Calculated distance to the site's neighbours, maximum atomic spin moment and maximum gap near the Fermi level of point defects in crystals that contain oxygen

Calculated values of distance to the site's neighbours, maximum atomic spin moment and maximum gap near the Fermi level are reported here for 6 point defects in crystals that contain oxygen. All calculations used PBEsol as implemented in VASP.

```
crystal	crystal structure	defect	mean distance to neighbours (Å)	max. spin moment of an atom (μB)	max. gap near the Fermi level (eV)
LiLa4AuO8	Cmmm	Ba-doped, cell of 28 atoms	2.5637	0.06	1.663
La3YO6	Cm	16.7% N	2.3472	0.45	3.100
K2NiO2	I4/mmm	H-doped, −1% biaxial strain in the (001) plane, cell of 25 atoms	1.5779	1.19	0.389
LaYAl2O6	R32	Hg-doped, cell of 40 atoms	2.1896	0.20	3.770
Li7TaO6	R3	16.7% N	2.0661	0.50	2.902
MgGaInO4	R3m	25% N	2.2065	0.61	0.619
```

A larger maximum atomic spin moment mostly goes with a smaller maximum gap near the Fermi level in this table. La3YO6 with 16.7% N and Ba-doped LiLa4AuO8 do not follow this tendency. La3YO6 with 16.7% N has the larger maximum atomic spin moment (0.45 μB against 0.06 μB), but its maximum gap near the Fermi level is larger (3.100 eV against 1.663 eV). Of all entries, Hg-doped LaYAl2O6 shows the largest maximum gap near the Fermi level (3.770 eV) and H-doped K2NiO2 the smallest (0.389 eV).